**Calculated density of states near the Fermi level and volume per atom of crystals that contain lanthanum**

Here we collect the density of states near the Fermi level and volume per atom of 12 crystals that contain lanthanum. The values come from calculations with PBE, run in the unnamed plane-wave code. The column for mean atomic mass does not come from the calculations. It is taken from the formula.

```
crystal,structure,DOS within 0.2 eV of the Fermi level (states/eV per atom),mean atomic mass (u),volume per atom (Å³)
La2Pb,P6_3/mmc,1.82,161.7,33.334
LaInSb,I4_1md,0.44,125.2,31.616
LaGeSn,I-4m2,0.45,110.1,27.809
La2GaNiSb4,P-4m2,0.40,111.7,25.574
LaTaP2Br2,R-3m,0.29,90.3,24.933
LaAl3Ag,I4mm,0.28,65.5,21.300
LaAl3Cu,I4mm,0.29,56.7,19.801
LaZnNi2Si,I4mm,0.88,70.0,17.136
LaRu3Si2,P6/mmm,0.90,83.0,16.864
LaNi2,cubic Laves,0.58,85.4,16.718
BaLaCo2O6,P4/mmm,0.82,49.0,11.747
LaYV2O6,P4/mmm,0.67,42.6,11.520
```

Crystals with a higher mean atomic mass mostly have a larger volume per atom as well. LaNi2 and LaAl3Ag break the pattern. The mean atomic mass is 85.4 u for LaNi2 and 65.5 u for LaAl3Ag. The volume per atom is 16.718 Å³ for LaNi2 and 21.300 Å³ for LaAl3Ag, so that of LaNi2 is smaller. In this table, the volume per atom of La2Pb is the largest, at 33.334 Å³. That of LaYV2O6 is the smallest, at 11.520 Å³. The calculations say nothing about whether these crystals can be made. Some of them exist only on paper.